We calculated the band gaps of 15 crystals that contain sulfur with G0W0@PBE. The calculations were run in VASP, and the results are collected in the table below. The crystal structures were relaxed beforehand with PBEsol, a different method from the one used for the values here. The mean atomic mass is given from the formula of each crystal. No calculation of the structure enters it. Whether all of these crystals can be prepared is not something these calculations can answer. Some are known only from calculations.

\begin{tabular}{lrr}
\hline
crystal & band gap (eV) & mean atomic mass (u) \\
\hline
NaHS (P2\_1/m) & 5.321 & 18.7 \\
Na3LiS4 (P-3m1) & 2.911 & 25.5 \\
Na2S (antifluorite) & 4.217 & 26.0 \\
Li8Te3S (Pm-3m) & 3.588 & 39.2 \\
RbLiS (P4/nmm) & 4.616 & 41.5 \\
KYSO (Pmm2) & 3.232 & 44.0 \\
ScAlGaInS6 (Cm) & 2.753 & 44.9 \\
Mg4TeSeS2 (P3m1) & 2.786 & 46.0 \\
AlInS3 (P6\_3/mmc) & 2.191 & 47.6 \\
AlAgS2 (P3m1) & 2.825 & 49.7 \\
AlGaIn2S6 (P1) & 2.695 & 51.9 \\
Cu2S (Pn-3m) & 1.693 & 53.1 \\
FeSbS (P2\_1/c) & 0.945 & 69.9 \\
Cd2PbSeS2 (P3m1) & 1.706 & 95.9 \\
Tl3SbS3 (R3m) & 1.755 & 118.7 \\
\hline
\end{tabular}

Among these crystals the band gap is largest for NaHS and smallest for FeSbS, with values of 5.321 eV and 0.945 eV. As a rule, crystals with a higher mean atomic mass have a smaller band gap, though the tendency is not strict.

One exception is RbLiS. Its mean atomic mass is higher than that of Na3LiS4 (41.5 u against 25.5 u), yet its band gap is larger (4.616 eV against 2.911 eV). The same departure from the tendency also appears for AlAgS2 and ScAlGaInS6: the mean atomic mass of AlAgS2 is higher (49.7 u versus 44.9 u), but its band gap is larger, at 2.825 eV compared with 2.753 eV. A mean band gap of 4.150 eV is found for the 3 crystals that contain sodium, against 2.565 eV for all other crystals in the table.